### Crystals of three elements: calculated density, minimum direct gap and mean nearest-neighbour distance

Using VASP with r2SCAN+rVV10, we calculated the density, minimum direct gap and mean nearest-neighbour distance of 12 crystals of three elements, and the results are collected in the table. Mean atomic mass is not a calculated result but follows from the chemical formula.

```
crystal	structure	density (g/cm³)	minimum direct gap (eV)	mean nearest-neighbour distance (Å)	mean atomic mass (u)
Ge4TeSe3	Pm	5.476	1.0	2.572	81.88
Ge7SnSe8	Cm	5.407	1.0	2.566	78.68
Mo4TeS7	R3m	5.297	1.6	2.431	61.32
MoTeS	P6_3mc	6.614	1.5	2.523	85.20
MgZnO2	R3m	4.303	2.2	1.962	30.42
Ga2TeSe	R3m	5.219	0.9	2.497	86.50
PtSnS4	P3m1	5.782	1.8	2.476	73.67
PbTiO3	cubic perovskite	8.361	1.9	2.122	60.61
KMnSb	P4/nmm	4.113	1.2	3.036	71.93
InTeCl	P6_3mc	4.995	1.2	2.835	92.62
As2Te2S	R3m	5.792	0.7	2.731	87.42
SrGeO3	cubic perovskite	6.306	1.7	2.057	41.65
```

Mean atomic mass and mean nearest-neighbour distance tend to rise together here: where the mean atomic mass is higher, the mean nearest-neighbour distance is usually larger too. Ga2TeSe and KMnSb run against this tendency: Ga2TeSe has the higher mean atomic mass of the two (86.50 u against 71.93 u), yet its mean nearest-neighbour distance is smaller (2.497 Å against 3.036 Å). Values of mean nearest-neighbour distance range from 1.962 Å for MgZnO2 up to 3.036 Å for KMnSb.